# Distance to the site's neighbours and change in volume per atom across point defects in crystals that contain yttrium

The table lists 16 point defects in crystals that contain yttrium with their distance to the site's neighbours and change in volume per atom. All values come from PET-MAD-S 1.6 calculations run in UPET.

| crystal | crystal structure | defect | mean distance to neighbours (Å) | change in volume (%) |
|---|---|---|---|---|
| YNi2B2C | I4/mmm | 25% Au | 2.3048 | 6.503 |
| YPtBi | R3m | 12.5% Zn, −1.5% biaxial strain in the (111) plane | 2.9252 | 0.802 |
| YSc2Al2N5 | R3m | C-doped, cell of 40 atoms | 2.1659 | 0.541 |
| Y2Pt2BiSb | R3m | Te-doped, cell of 24 atoms | 2.9296 | 0.524 |
| LaYZn5Pd5 | P3m1 | Al-doped, cell of 36 atoms | 2.6741 | 0.306 |
| Y2AsBr3 | P4/mmm | Se-doped, cell of 24 atoms | 2.9635 | 0.150 |
| YB6 | Pm-3m | N-doped, cell of 56 atoms | 1.6305 | -0.148 |
| Y5Ir3 | P4/ncc | Zr-doped, cell of 32 atoms | 3.0736 | -0.616 |
| YIr2 | cubic Laves | Cu-doped, cell of 24 atoms | 2.6356 | -0.712 |
| BaYAgTe3 | Cmcm | Sr-doped, cell of 36 atoms | 3.6648 | -0.803 |
| Y2H2C | P-3m1 | N-doped, cell of 30 atoms | 2.4921 | -1.411 |
| YSn3 | Cu3Au type | 25% Hf | 3.2012 | -1.435 |
| YGe3 | Cmcm | Zr-doped, cell of 32 atoms | 2.9714 | -1.547 |
| Y4ZrHfO10 | Amm2 | Sc-doped, cell of 32 atoms | 2.1726 | -1.700 |
| YNb6Sn6 | P6/mmm | 16.7% Al | 2.8911 | -2.028 |
| KYF4 | R-3m | Sr-doped, cell of 24 atoms | 2.4855 | -2.724 |

Sr-doped BaYAgTe3 has the largest distance to the site's neighbours here, 3.6648 Å. N-doped YB6 has the smallest, 1.6305 Å. Now compare the change in volume per atom with the distance to the site's neighbours. In this table there is no clear relation between them.